# Minimum direct gap and effective electron mass across crystals of three elements, as calculated

The minimum direct gap and effective electron mass shown for these 11 crystals of three elements are calculated values, obtained with r2SCAN+rVV10 in VASP 6.6.1. The structures themselves come from an earlier relaxation with PBEsol.

```
crystal	minimum direct gap (eV)	electron mass (mₑ)
Mg4HgTe5 (R3m)	1.134	0.1
CaLiP (P-62m)	1.730	0.4
AlInO3 (R3c)	3.067	0.3
ZrSnSe4 (I-4)	1.385	0.6
PbClF (P4/nmm)	3.922	0.4
Al5GaN6 (P3m1)	3.977	0.3
HfSi3O8 (C2)	5.601	0.6
Ba3Ti2O7 (Fmm2)	2.665	0.9
Hf3Si3N8 (R3)	3.210	1.1
IClO (R-3)	1.719	0.7
Ga2TeS2 (I4_1md)	2.492	0.4
```

There is no obvious trend linking minimum direct gap to effective electron mass among these crystals.